For 8 crystals that contain silver, the mean nearest-neighbour distance and density of states near the Fermi level listed here were obtained from calculations with r2SCAN, carried out in GPAW. The mean atomic mass is not a result of the calculations. It follows directly from the chemical formula.

```
crystal     structure  mean nearest-neighbour distance (Å)  mean atomic mass (u)  DOS within 0.2 eV of the Fermi level (states/eV per atom)
AgSnN          P6_3mc                                 2.35                  80.2                                                      0.029
Al4CuAg        P4/mmm                                 2.52                  46.6                                                      0.268
SrAg2Si2       I4/mmm                                 2.65                  71.9                                                      0.281
AlAg             Cmmm                                 2.72                  67.4                                                      0.250
AgSn        NiAs type                                 2.84                 113.3                                                      0.356
MgAg2Au       Heusler                                 2.84                 109.3                                                      0.284
AgAuSn6Bi2         P2                                 2.86                 143.5                                                      0.381
Li2AgBi         F-43m                                 2.94                  82.7                                                      0.021
```

Of the crystals in the table, Li2AgBi has the largest mean nearest-neighbour distance, at 2.94 Å, and AgSnN the smallest, at 2.35 Å. In general, a larger mean nearest-neighbour distance is accompanied by a higher mean atomic mass, though the relation is not strict. Compare AlAg and AgSnN: the mean nearest-neighbour distance is larger for AlAg (2.72 Å against 2.35 Å), whereas the mean atomic mass of AlAg is lower (67.4 u against 80.2 u). This does not follow the tendency. A further exception is found in Li2AgBi and AgSn: Li2AgBi has the larger mean nearest-neighbour distance (2.94 Å against 2.84 Å), yet its mean atomic mass (82.7 u) is lower than that of AgSn (113.3 u).